Crystals that contain barium, calculated mean nearest-neighbour distance, Young's modulus, bulk modulus and formation energy

Calculated values of mean nearest-neighbour distance, Young's modulus, bulk modulus and formation energy are given below for 7 crystals that contain barium. All calculations used PET-OMat-S and were run in UPET 0.3.1.

```
crystal        structure  mean nearest-neighbour distance (Å)  Young's modulus (GPa)  bulk modulus (GPa)  formation energy (eV/atom)
Cs8BaPbBr12          R-3                                 3.35                  12.15                   9                      -1.878
Ba3Te2Se            P3m1                                 3.46                  40.50                  30                      -1.821
BaTi2Sb2S         P4/mmm                                 2.71                  71.20                  58                      -0.933
BaSrAl2Pt2          Pmm2                                 2.82                  31.69                  51                      -0.762
BaSrHf2Pd4Bi4        R3m                                 2.81                  66.57                  57                      -0.604
BaSr3Pb4              Cm                                 3.36                  33.97                  27                      -0.564
BaMnPb2           I4/mmm                                 3.15                  27.14                  25                      -0.076
```

Broadly, mean nearest-neighbour distance and bulk modulus move in opposite directions: where the mean nearest-neighbour distance is larger, the bulk modulus is usually lower. This does not hold for every pair. Ba3Te2Se has the larger mean nearest-neighbour distance (3.46 Å against 3.35 Å for Cs8BaPbBr12), yet its bulk modulus is higher: 30 GPa against 9 GPa. Ba3Te2Se shows the largest mean nearest-neighbour distance in the table, at 3.46 Å, whilst BaTi2Sb2S shows the smallest, at 2.71 Å.

It should be borne in mind that some of these crystals exist only on paper, and the calculations do not establish whether all of them can be made.